This table lists the volume per atom and Fermi velocity of 6 crystals that contain gold. We calculate all values with RPBE in SIESTA.

| crystal | volume per atom (Å³) | mean Fermi velocity (×10⁵ m/s) |
|---|---|---|
| InCuAu (P3m1) | 18.91 | 9.719 |
| Zr2Au (I4/mmm) | 21.77 | 4.132 |
| Ga2Au (antifluorite) | 20.85 | 11.271 |
| NaAuHg (P-6m2) | 22.77 | 9.444 |
| Hf2Au (I4/mmm) | 21.03 | 4.873 |
| AgAu (P4/mmm) | 18.87 | 11.256 |

NaAuHg has the largest volume per atom in the table, at 22.77 Å³, and AgAu has the smallest, at 18.87 Å³. In most cases, a crystal whose Fermi velocity is higher has a smaller volume per atom. Compare Ga2Au with InCuAu: Ga2Au has a higher Fermi velocity (11.271 ×10⁵ m/s against 9.719 ×10⁵ m/s), and still its volume per atom is larger (20.85 Å³ against 18.91 Å³).